## Table of minimum direct gaps for crystals that contain gallium

This table contains calculated values of minimum direct gaps for 10 crystals that contain gallium. The calculations used WC and were carried out in GPAW. Structural relaxation was performed separately, with HSE06. Mean atomic masses are obtained from the formulas, not from the calculations.

| crystal | mean atomic mass (u) | minimum direct gap (eV) |
|---|---|---|
| Ga2Ag2TeSe3 (C2) | 90.0 | 0.224 |
| GaInP2 (P3m1) | 61.6 | 0.464 |
| ZnGaAsS (R3m) | 60.5 | 0.792 |
| Ga2Se3 (Cc) | 75.3 | 1.046 |
| GaAlAs2 (I-42d) | 61.6 | 1.131 |
| AlGa3Ag4S8 (C2) | 57.8 | 1.148 |
| GaCuO2 (R-3m) | 41.3 | 1.657 |
| GaBiTeO6 (P312) | 55.8 | 2.431 |
| NbGaO4 (P2/c) | 37.8 | 3.262 |
| GaSiO3 (P-31m) | 29.2 | 3.732 |

Crystals with a higher mean atomic mass mostly have a smaller minimum direct gap. Ga2Se3 and GaInP2 deviate from this tendency. Ga2Se3 has the higher mean atomic mass of the two (75.3 u against 61.6 u), yet its minimum direct gap is larger than that of GaInP2 (1.046 eV against 0.464 eV). Minimum direct gap ranges from 0.224 eV for Ga2Ag2TeSe3 to 3.732 eV for GaSiO3.